The table below lists minimum direct gaps for 7 crystals that contain sulfur, calculated with revPBE+D3(BJ) in PySCF. Geometries come from an earlier relaxation with PBE+D3(BJ). Mean atomic mass is fixed by composition and is listed for reference, not as a result.

```
crystal    structure  mean atomic mass (u)  minimum direct gap (eV)
In4Te2SeS       P3m1                 103.2                     0.21
Al2SeS         P-6m2                  41.2                     2.36
GeSnSe2S2         Pm                  68.9                     0.41
Ga2SeS        P6_3mc                  62.6                     1.18
InS              R3m                  73.4                     0.75
GaS            P-6m2                  50.9                     1.63
Sn2SeS3         P3m1                  68.8                     1.09
```

The largest minimum direct gap in the table belongs to Al2SeS (2.36 eV), the smallest to In4Te2SeS (0.21 eV). Crystals with a higher mean atomic mass tend to have a smaller minimum direct gap, though not without exceptions. The tendency breaks for InS and GeSnSe2S2. Although the mean atomic mass of InS (73.4 u) is higher than that of GeSnSe2S2 (68.9 u), the minimum direct gap of InS (0.75 eV) is larger than that of GeSnSe2S2 (0.41 eV).